Crystals that contain tantalum: volume per atom and density

For 9 crystals that contain tantalum, we calculated the volume per atom and density with r2SCAN, running GPAW. Here is what came out. We did not calculate the mean atomic mass. It is simply worked out from the formula.

| crystal | structure | volume per atom (Å³) | density (g/cm³) | mean atomic mass (u) |
|---|---|---|---|---|
| Ta2WN3 | P3 | 11.197 | 14.528 | 98.0 |
| Ta5NbSb2 | P-4m2 | 18.354 | 14.037 | 155.1 |
| TaCo3Ru3W | P4mm | 13.025 | 13.463 | 105.6 |
| Ta5Si3 | P6_3/mcm | 15.976 | 12.849 | 123.6 |
| HfTaB2 | P4/mmm | 12.958 | 12.208 | 95.3 |
| TaC | P6_3mc | 13.913 | 11.515 | 96.5 |
| Ti3Ta3Al2C4 | P3m1 | 12.977 | 8.407 | 65.7 |
| TaRuS4 | P2_1/c | 16.876 | 6.728 | 68.4 |
| Ta2S5 | C2/m | 29.949 | 4.136 | 74.6 |

As a rough rule here, the higher the density, the higher the mean atomic mass. Ta2WN3 and Ta5Si3 go against this. The density of Ta2WN3 is higher (14.528 g/cm³ versus 12.849 g/cm³), but its mean atomic mass, 98.0 u, is lower than the 123.6 u of Ta5Si3. Although the atoms of Ta5Si3 are heavier than those of Ta2WN3, Ta5Si3 is less dense. Each atom in Ta5Si3 occupies 15.976 Å³, compared with 11.197 Å³ in Ta2WN3, and that larger volume accounts for the difference. None of the other crystals reaches the density of Ta2WN3, which is 14.528 g/cm³, and none goes below that of Ta2S5, which is 4.136 g/cm³.